The mean nearest-neighbour distance and density of crystals of three elements

Below are calculated values for 13 crystals of three elements. The table gives the mean nearest-neighbour distance and density, computed with rev-vdW-DF2 in CP2K. Unlike the other columns, the mean atomic mass was not calculated. It is taken from the formula.

| crystal | structure | mean nearest-neighbour distance (Å) | mean atomic mass (u) | density (g/cm³) |
|---|---|---|---|---|
| GaIn3Sb4 | P-43m | 2.78 | 112.65 | 5.351 |
| Ge2As2Te5 | P-3m1 | 2.95 | 103.68 | 6.061 |
| PtSeS | Cm | 2.46 | 102.04 | 8.438 |
| Zr4Se7S | Pm | 2.67 | 79.15 | 5.202 |
| LaRhSi3 | I4mm | 2.55 | 65.22 | 5.922 |
| NaSrAs | P-62m | 3.08 | 61.84 | 3.785 |
| CsCu2Cl3 | Cmcm | 2.53 | 61.06 | 3.926 |
| In3Cu5O4 | Cm | 1.95 | 60.52 | 6.139 |
| Zr2SeS3 | Cm | 2.59 | 59.60 | 4.250 |
| Zn3SnS4 | P4/mmm | 2.51 | 55.39 | 4.884 |
| ZnSnN2 | R3m | 2.07 | 53.03 | 6.190 |
| BaGeO3 | cubic perovskite | 2.16 | 51.59 | 6.708 |
| MoGeS4 | Imma | 2.42 | 49.47 | 4.093 |

The mean nearest-neighbour distance is largest for NaSrAs (3.08 Å) and smallest for In3Cu5O4 (1.95 Å). Crystals with a higher mean atomic mass mostly have a larger mean nearest-neighbour distance as well. An exception to the trend: PtSeS has a higher mean atomic mass than Zr2SeS3 (102.04 u against 59.60 u), but a smaller mean nearest-neighbour distance (2.46 Å against 2.59 Å). In3Cu5O4 and MoGeS4 form one more exception. The mean atomic mass is higher for In3Cu5O4 (60.52 u) than for MoGeS4 (49.47 u). The mean nearest-neighbour distance, however, is smaller for In3Cu5O4. It is 1.95 Å, compared with 2.42 Å for MoGeS4. The mean atomic mass of CsCu2Cl3 is 61.06 u, close to the 60.52 u of In3Cu5O4. The mean nearest-neighbour distance, however, is 2.53 Å for CsCu2Cl3 and 1.95 Å for In3Cu5O4.